Table entries give the density of states near the Fermi level, volume per atom and formation energy for 14 crystals of space group R-3m. These values come from PBEsol calculations carried out in VASP 6.6.1.

\begin{tabular}{lrrr}
\hline
crystal & DOS within 0.2 eV of the Fermi level (states/eV per atom) & volume per atom (Å³) & formation energy (eV/atom) \\
\hline
Lu4Ag2AuRu & 0.54 & 20.188 & -0.539 \\
Zr2Hf2PC3 & 0.16 & 13.743 & -1.070 \\
Hf2WMo2C5 & 0.42 & 10.935 & -0.353 \\
Na6SeC & 0.48 & 26.813 & 0.186 \\
AgSn2As2 & 0.35 & 22.833 & 0.012 \\
YScTe2 & 0.66 & 26.282 & -1.260 \\
ZnSn4O5 & 0.08 & 14.469 & -0.947 \\
SnC & 0.15 & 16.431 & 0.788 \\
Al3Rh & 0.45 & 15.089 & -0.408 \\
ZrHf4C5 & 0.15 & 12.315 & -1.013 \\
Ag4Te3 & 0.54 & 23.443 & 0.020 \\
ZrC & 0.60 & 16.445 & 0.216 \\
Ta2W4Mo & 0.40 & 16.124 & -0.121 \\
Ca6MgTl & 0.85 & 33.093 & -0.108 \\
\hline
\end{tabular}

A larger volume per atom usually goes together with a higher density of states near the Fermi level in this table. SnC and Hf2WMo2C5 run against this tendency. SnC has the larger volume per atom (16.431 Å³ against 10.935 Å³), yet its density of states near the Fermi level is lower (0.15 states/eV per atom against 0.42 states/eV per atom).